**Films that contain boron: calculated minimum direct gap, electron affinity and ionisation energy**

Listed are 11 films that contain boron with their minimum direct gap, electron affinity and ionisation energy, as calculated by PBEsol in GPAW. Prior to these calculations, the structures had been relaxed with PBE.

| crystal | crystal structure | film | minimum direct gap (eV) | electron affinity (eV) | ionisation energy (eV) |
|---|---|---|---|---|---|
| InBPN(11-20) | R3m | 10.2 Å | 0.249 | 4.5 | 4.76 |
| GaBSb2(11-20) | R3m | 4.0 Å | 1.094 | 3.9 | 4.92 |
| B2PN(11-20) | R3m | 5.8 Å | 1.129 | 4.3 | 5.40 |
| Sc3Al2BN6(11-20) | – | 9 Å, B at the surface | 1.137 | 2.9 | 3.70 |
| InBP2(11-20) | R3m | 3.7 Å | 1.146 | 4.3 | 5.39 |
| BP(110) | zinc blende | 16.1 Å | 1.388 | 5.2 | 5.50 |
| AlB2P3(11-20) | P3m1 | 3.4 Å | 1.483 | 4.2 | 5.68 |
| AlBPN(11-20) | P3m1 | 6.3 Å | 1.862 | 3.4 | 5.28 |
| Al5Ga3B2N10(11-20) | – | 8 Å, B at the surface | 2.114 | 3.3 | 5.37 |
| AlBN2(010) | Cm | 8.2 Å | 2.135 | 2.8 | 4.81 |
| BN(11-20) | wurtzite | 5.1 Å | 3.854 | 2.7 | 6.51 |

At the ends of the range of the minimum direct gap stand BN(11-20) (3.854 eV) and InBPN(11-20) (0.249 eV). Crystals with a larger minimum direct gap tend to have a smaller electron affinity, though not without exceptions. The tendency does not hold for BP(110) compared with GaBSb2(11-20). With minimum direct gap values of 1.388 eV and 1.094 eV, their electron affinities are 5.2 eV and 3.9 eV, so the electron affinity of BP(110) is larger. A further exception is found for AlB2P3(11-20) and Sc3Al2BN6(11-20): AlB2P3(11-20) has the larger minimum direct gap (1.483 eV against 1.137 eV), yet its electron affinity is larger (4.2 eV against 2.9 eV). The 6 crystals that contain phosphorus have a mean minimum direct gap of 1.210 eV, the others one of 2.067 eV. Sc3Al2BN6(11-20) and InBP2(11-20) have nearly the same minimum direct gap (1.137 eV and 1.146 eV) but clearly different values of the electron affinity (2.9 eV and 4.3 eV).